Density and mean nearest-neighbour distance of crystals that contain zirconium

Below are 8 crystals that contain zirconium with their density and mean nearest-neighbour distance. The values come from calculations with PET-OMAD-S, run in UPET 0.3.1. The column for mean atomic mass follows directly from each formula.

| crystal | density (g/cm³) | mean nearest-neighbour distance (Å) | mean atomic mass (u) |
|---|---|---|---|
| Zr2Sb (I4/mmm) | 7.685 | 2.900 | 101.40 |
| BaZrPI (R3m) | 5.789 | 2.833 | 96.61 |
| ZrHf2Nb2N5 (Immm) | 10.526 | 2.211 | 70.41 |
| ZrTi2 (P-6m2) | 5.661 | 2.765 | 62.32 |
| ZrP2 (P6/mmm) | 5.328 | 2.531 | 51.06 |
| Zr3TiO8 (P-4m2) | 5.791 | 2.024 | 37.46 |
| ZrSi2Ge3N8 (C2) | 5.051 | 1.782 | 34.10 |
| Li8ZrO6 (R-3) | 3.049 | 1.926 | 16.18 |

Crystals with a larger mean nearest-neighbour distance mostly have a higher mean atomic mass. ZrTi2 is an exception. Its mean nearest-neighbour distance is larger than that of ZrHf2Nb2N5 (2.765 Å against 2.211 Å). But its mean atomic mass is lower: 62.32 u against 70.41 u. The mean nearest-neighbour distance is largest for Zr2Sb (2.900 Å) and smallest for ZrSi2Ge3N8 (1.782 Å).